**Calculated net spin moment per atom, density of states near the Fermi level and degree of spin polarisation near the Fermi level of crystals of four elements**

For 6 crystals of four elements we collect here the net spin moment per atom, density of states near the Fermi level and degree of spin polarisation near the Fermi level, obtained from calculations with PBE in GPAW. The geometries used here come from an earlier relaxation with PBEsol. Unlike the other columns, the mean atomic mass is not calculated but read off from the formula.

| crystal | net moment per atom (μB) | mean atomic mass (u) | DOS within 0.2 eV of the Fermi level (states/eV per atom) | degree of spin polarisation (%) |
|---|---|---|---|---|
| YScMn2O6 (P-3m1) | 0.782 | 34.0 | 0.13 | 1.1 |
| Mn6ZnGaC2 (P4/mmm) | 0.939 | 48.9 | 0.81 | 42.6 |
| Mn6ZnSnC2 (P4/mmm) | 0.817 | 53.8 | 0.75 | 37.9 |
| VPb2SbO6 (Pmm2) | 0.075 | 68.3 | 0.23 | 64.6 |
| Mn2CuAgAs2 (P-4m2) | 1.071 | 71.9 | 0.56 | 21.2 |
| MnCoNiPt (Pmmm) | 1.103 | 91.9 | 1.06 | 34.2 |

On the whole, the density of states near the Fermi level is higher in crystals whose net spin moment per atom is larger, although not in every case. Compare YScMn2O6 with VPb2SbO6. Although YScMn2O6 has the larger net spin moment per atom (0.782 μB versus 0.075 μB), its density of states near the Fermi level of 0.13 states/eV per atom is lower than that of VPb2SbO6, which is 0.23 states/eV per atom. Of the crystals in the table, MnCoNiPt has the largest net spin moment per atom, at 1.103 μB, and VPb2SbO6 the smallest, at 0.075 μB.